The table below gives the work function, net spin moment per atom and density of states near the Fermi level of 16 films with (001) faces. I calculated all values with AM05 in SIESTA 5.4.2. The geometry of each crystal comes from a prior relaxation with PBEsol.

\begin{tabular}{lrrrrr}
\hline
crystal & crystal structure & film & work function (eV) & net moment per atom (μB) & DOS within 0.2 eV of the Fermi level (states/eV per atom) \\
\hline
TiWMoSi6(001) & – & 10 Å, Ti at the surface & 4.04 & 0.039 & 0.575 \\
TiCr2S4(001) & C2/m & 5.3 Å & 4.74 & 0.460 & 0.799 \\
CoPt(001) & Pmma & 4.6 Å & 5.38 & 1.266 & 1.230 \\
MnSi(001) & P2\_13 & 6.7 Å & 4.15 & 0.841 & 0.619 \\
Sr2VO4(001) & I4/mmm & 12.6 Å & 1.19 & 0.108 & 0.353 \\
GaMo4S8(001) & F-43m & 4.8 Å & 4.62 & 0.000 & 0.389 \\
MnAs(001) & Pnma & 8.9 Å & 4.61 & 1.065 & 0.771 \\
Al3Fe4(001) & – & 10 Å, Al at the surface & 3.44 & 1.110 & 0.760 \\
VPt4Si2Ge(001) & – & 7 Å, V at the surface & 4.35 & 0.262 & 0.647 \\
MnCo(001) & – & 8 Å, Mn at the surface & 4.58 & 2.076 & 1.968 \\
Fe(001) & bcc & 7.0 Å & 3.57 & 2.602 & 1.190 \\
FeCo(001) & – & 8 Å, Fe at the surface & 4.64 & 2.179 & 1.407 \\
FeCo3(001) & C2/c & 6.1 Å & 4.90 & 1.871 & 1.015 \\
TiAu2(001) & I4/mmm & 8.5 Å & 4.98 & 0.051 & 1.187 \\
CoRu(001) & – & 8 Å, Ru at the surface & 5.25 & 0.913 & 1.729 \\
AlIn2Fe4(001) & – & 10 Å, In at the surface & 3.69 & 1.206 & 0.753 \\
\hline
\end{tabular}

At 2.602 μB, the net spin moment per atom of Fe(001) is the largest in the set. The smallest net spin moment per atom belongs to GaMo4S8(001), with 0.000 μB. As a tendency, the net spin moment per atom and the density of states near the Fermi level rise together: the crystals whose net spin moment per atom is larger are mostly those whose density of states near the Fermi level is higher. Compared with CoRu(001), FeCo3(001) has a larger net spin moment per atom, 1.871 μB against 0.913 μB. Its density of states near the Fermi level, however, is lower: 1.015 states/eV per atom for FeCo3(001) and 1.729 states/eV per atom for CoRu(001). Crystals that contain iron, of which there are 5, average 1.794 μB in net spin moment per atom, while the others average 0.644 μB.